In the table, 7 single layers appear with their band gap and effective hole mass. Each value was calculated with PBEsol in VASP.

\begin{tabular}{lrr}
\hline
crystal & band gap (eV) & hole mass (mₑ) \\
\hline
Pb2SeSO6 & 3.586 & 6.33 \\
MgTiO3 & 3.491 & 1.94 \\
Sb2SeS2 & 0.806 & 0.63 \\
In2Sb2Te2SeS3 & 0.909 & 0.51 \\
In2Si2TeS5 & 1.651 & 0.50 \\
CdBiSe2Cl & 0.763 & 0.38 \\
ZrHfTiSnS8 & 0.658 & 0.33 \\
\hline
\end{tabular}

The band gap was largest for Pb2SeSO6 and smallest for ZrHfTiSnS8, with values of 3.586 eV and 0.658 eV. When the crystals were compared by band gap and by effective hole mass, a larger band gap was mostly matched by a larger effective hole mass. This did not hold for In2Si2TeS5 and Sb2SeS2. Although the band gap was larger for In2Si2TeS5 (1.651 eV) than for Sb2SeS2 (0.806 eV), the effective hole mass of In2Si2TeS5 (0.50 mₑ) was smaller than that of Sb2SeS2 (0.63 mₑ).